Crystals that contain phosphorus: Poisson's ratio, shear modulus, formation energy and longitudinal speed of sound

The data set covers 14 crystals that contain phosphorus. Their Poisson's ratio, shear modulus, formation energy and longitudinal speed of sound are computed values, from PBEsol calculations run in the unnamed plane-wave code.

```
crystal,Poisson's ratio,shear modulus (GPa),formation energy (eV/atom),longitudinal speed of sound (km/s)
RbPF6 (R-3),0.279,6.8,-2.857,2.61
Al3Sb5As4P4 (P1),0.215,15.2,-0.056,2.97
In2SbP (P3m1),0.302,23.5,-0.086,3.94
In4SbAs2P (R3m),0.301,24.5,-0.138,3.97
In7As6P (R3m),0.296,26.9,-0.191,4.12
Zn2Ge2Sb3P (C2),0.264,32.5,-0.011,4.32
In3AsP2 (Cc),0.292,30.3,-0.203,4.52
CuPSe (Pnma),0.346,27.9,-0.141,4.84
Mg2GeSnAs2P2 (C2),0.310,25.4,-0.268,4.93
AlInAsP (Pmm2),0.286,34.9,-0.339,5.21
ThNi2P2 (P4/nmm),0.305,80.1,-1.121,5.54
InB2SbP2 (P3m1),0.280,46.6,0.230,5.55
Al3Ga5As4P4 (Cm),0.255,45.5,-0.407,5.79
Al5Ga3As4P4 (Cm),0.259,40.9,-0.230,5.89
```

There is no discernible trend connecting Poisson's ratio with formation energy in this set. The mean Poisson's ratio is 0.254 for the 4 crystals that contain aluminium and 0.297 for those that do not. Of the crystals listed, Al3Sb5As4P4 has the lowest Poisson's ratio (0.215) and CuPSe the highest (0.346).